The table below lists the elastic constant C44 and bulk modulus of 15 crystals that contain niobium, all calculated with PET-OMat-S in UPET.

| crystal | C44 (GPa) | bulk modulus (GPa) |
|---|---|---|
| K2NbBiO6 (P4/mmm) | 65.7 | 110 |
| NbInNi2 (P4/mmm) | 40.6 | 126 |
| ZrNbH4 (R-3m) | 31.6 | 146 |
| Nb2Fe8WMo (P3m1) | 79.3 | 156 |
| Nb2SnC (P6_3/mmc) | 95.5 | 157 |
| NbAl2Co8Ag (P3m1) | 47.4 | 159 |
| Nb2AlC (P6_3/mmc) | 119.9 | 161 |
| Ta2Nb3 (R-3m) | 29.9 | 174 |
| NbAlCoNi (P4mm) | 113.5 | 179 |
| TiNbAl2Co4 (P4/mmm) | 110.0 | 179 |
| TaNbW2 (F-43m) | 64.7 | 232 |
| Nb4CN2 (I-4m2) | 99.1 | 249 |
| ZrHfNbN3 (P-3m1) | 170.9 | 257 |
| Ta4Nb2C3N3 (P-62m) | 154.5 | 305 |
| NbW7C8 (Fm-3m) | 140.9 | 378 |

For bulk modulus, the extremes are NbW7C8 at 378 GPa and K2NbBiO6 at 110 GPa, the former being the highest and the latter the lowest in the set. Elastic constant C44 and bulk modulus broadly go together here: a higher elastic constant C44 usually comes with a higher bulk modulus.

Compare K2NbBiO6 and Ta2Nb3. Although K2NbBiO6 has the higher elastic constant C44 (65.7 GPa, with 29.9 GPa for Ta2Nb3), its bulk modulus is lower, at 110 GPa against 174 GPa. With an elastic constant C44 of 65.7 GPa, K2NbBiO6 is very near TaNbW2 at 64.7 GPa. The bulk modulus is another matter: 110 GPa against 232 GPa. Taking only the 3 crystals that contain nitrogen gives a mean bulk modulus of 270 GPa. The rest of the table gives 180 GPa.